We calculated the electron affinity, ionisation energy and minimum direct gap of 7 sheets that contain germanium with HSE06 as implemented in VASP, and the values are collected in the table. Prior to these calculations, the structures were relaxed with r2SCAN.

```
crystal   electron affinity (eV)  ionisation energy (eV)  minimum direct gap (eV)
GeSnO4                     5.002                   9.639                     4.86
GeSnS4                     5.299                   7.150                     2.06
GeSnSe4                    5.444                   6.341                     1.08
Sc2Ge2S5                   4.817                   6.263                     1.45
In2Ge2S5                   5.037                   6.177                     1.46
Ge2Bi2S5                   4.961                   6.136                     1.23
Ge2Sb2S5                   4.780                   5.764                     1.00
```

On the whole, the minimum direct gap and the ionisation energy rose together: crystals whose minimum direct gap was larger mostly also had a higher ionisation energy. For In2Ge2S5 and GeSnSe4, the relation was reversed: In2Ge2S5 had the larger minimum direct gap (1.46 eV, compared with 1.08 eV), yet its ionisation energy (6.177 eV) was lower than that of GeSnSe4 (6.341 eV). The ionisation energy ranged from 5.764 eV for Ge2Sb2S5 to 9.639 eV for GeSnO4.